**Computed bulk modulus and Debye temperature for a set of crystals that contain aluminium**

The following table contains calculated bulk modulus and Debye temperature for 16 crystals that contain aluminium. All calculations used MACE-MPA-0 and were run in MACE 0.3.16.

```
crystal              bulk modulus (GPa)  elastic Debye temperature (K)
MgAlGa3CdS8 (R3m)                 79.24                          337.1
Al3B2As3P2 (R3m)                  79.57                          407.6
Al2NiAg (R3m)                    103.15                          321.9
Nb4Al3C6 (P6_3/mmc)              257.23                          689.3
TaNb2Al9 (Immm)                  160.72                          609.6
Sc2AlIn3N6 (P1)                  123.15                          425.3
YAl2BiO6 (P-3m1)                 165.66                          477.8
TiAl3 (I4/mmm)                   126.55                          661.5
ScAl2BiO6 (P4/mmm)               194.23                          610.0
Al5SbAs5P (Cm)                    70.39                          276.4
AlGaBiSb (R3m)                    49.75                          207.8
Al5CoIr (Cm)                     118.78                          360.7
LiAlSn2O6 (R3)                   142.79                          550.5
AlGaIn3As5 (R3m)                  55.33                          238.3
ZnAl2In2CdO8 (Imm2)              148.02                          474.0
Al4GaAs5 (Cm)                     80.96                          347.7
```

In most cases, a crystal whose Debye temperature is higher also has a bulk modulus that is higher. TiAl3 and YAl2BiO6 depart from this trend: TiAl3 has the higher Debye temperature (661.5 K against 477.8 K), yet its bulk modulus is lower (126.55 GPa against 165.66 GPa).

A mean Debye temperature of 282.7 K is found for the 4 crystals that contain gallium, and a mean of 488.7 K for all others. Across the table, the Debye temperature is highest for Nb4Al3C6 (689.3 K) and lowest for AlGaBiSb (207.8 K).